### Calculated bulk modulus and shear modulus of crystals that contain magnesium

For each of 11 crystals that contain magnesium, the table gives the bulk modulus and shear modulus, computed with PET-OMAD-S using the UPET 0.3.1 code.

```
crystal            bulk modulus (GPa)  shear modulus (GPa)
Mg4Te2SeS (P1)                     40                12.80
MgCdS2 (P3m1)                      57                16.31
MgSc2S4 (spinel)                   71                22.34
MgZn2CdSeS3 (Cm)                   63                22.70
Mg3CuAg4 (C222)                    80                28.27
MgCdSeS (R3m)                      71                36.52
Mg7CdSi4 (P-43m)                   53                38.11
MgTiAlInN4 (P3m1)                 169                66.99
Mg2GeSnN4 (Pc)                    137                69.21
MgAl4GeN6 (Cm)                    178               102.77
MgHf2B6 (R-3m)                    206               187.59
```

Of all the crystals here, MgHf2B6 has the highest shear modulus, at 187.59 GPa, and Mg4Te2SeS the lowest shear modulus, at 12.80 GPa. The bulk modulus and the shear modulus move together for most of these crystals, a higher bulk modulus generally coming with a higher shear modulus. One pair that breaks the pattern is MgSc2S4 and Mg7CdSi4. Although MgSc2S4 has a higher bulk modulus (71 GPa, compared with 53 GPa for Mg7CdSi4), its shear modulus is lower (22.34 GPa, compared with 38.11 GPa). Averaged over the 5 crystals that contain sulfur, the shear modulus is 22.13 GPa. For the others, it is 82.16 GPa.